# Work function, mean nearest-neighbour distance and density of states near the Fermi level of films that contain silicon

I ran PBE calculations in SIESTA for 8 films that contain silicon and collected their work function, mean nearest-neighbour distance and density of states near the Fermi level in the table below.

| crystal | crystal structure | film | work function (eV) | mean nearest-neighbour distance (Å) | DOS within 0.2 eV of the Fermi level (states/eV per atom) |
|---|---|---|---|---|---|
| Fe3NiSi4(001) | – | 9 Å, Ni at the surface | 4.4 | 2.2923 | 0.63 |
| Ni2SiGe(010) | Pmc2_1 | 17.3 Å | 4.1 | 2.3224 | 0.44 |
| NiSi2(111) | fluorite | 6.3 Å | 4.5 | 2.3396 | 0.47 |
| NiPdSi2(010) | Pmn2_1 | 5.4 Å | 4.8 | 2.3667 | 0.65 |
| Ni2Pd2Si3Sn(010) | – | 11 Å, Sn at the surface | 4.2 | 2.4034 | 0.42 |
| TiSi(010) | – | 8 Å, Ti at the surface | 3.3 | 2.6227 | 0.87 |
| CaAlSi(11-20) | P-6m2 | 16.8 Å | 3.9 | 2.7040 | 0.38 |
| BaSi(001) | Cmcm | 12.5 Å | 1.9 | 2.9167 | 0.40 |

No crystal in the table exceeds NiPdSi2(010) in work function (4.8 eV), and none falls below BaSi(001) (1.9 eV). Work function and mean nearest-neighbour distance broadly move in opposite directions. Most crystals with a larger work function have a smaller mean nearest-neighbour distance.

I find that NiPdSi2(010) and Fe3NiSi4(001) break the tendency. NiPdSi2(010) has the larger work function (4.8 eV to 4.4 eV), while its mean nearest-neighbour distance, 2.3667 Å, is larger than that of Fe3NiSi4(001), 2.2923 Å. Taking only the 5 crystals that contain nickel, I get a mean work function of 4.4 eV, compared with 3.0 eV for all other entries.